The density, mean nearest-neighbour distance and lattice parameter b in the following table are calculated values. They were obtained with CHGNet 0.3.0+D3(BJ) in the chgnet package for 6 crystals of space group Cmcm that contain oxygen.

| crystal | density (g/cm³) | mean nearest-neighbour distance (Å) | b (Å) |
|---|---|---|---|
| SrCaTi2O6 | 4.569 | 2.07 | 7.7418 |
| WO3 | 5.984 | 1.83 | 9.3062 |
| V2O5 | 3.103 | 1.72 | 9.4039 |
| Ta2O5 | 7.370 | 1.89 | 9.9368 |
| Nb2O5 | 4.333 | 1.89 | 9.9989 |
| Sb2O5 | 5.523 | 1.98 | 10.2140 |

In this table, the lattice parameter b and the mean nearest-neighbour distance show no clear relation. The series V2O5 9.4039 Å, Nb2O5 9.9989 Å, Ta2O5 9.9368 Å replaces one element by the next one down its group, yet the lattice parameter b goes up at some steps and down at others.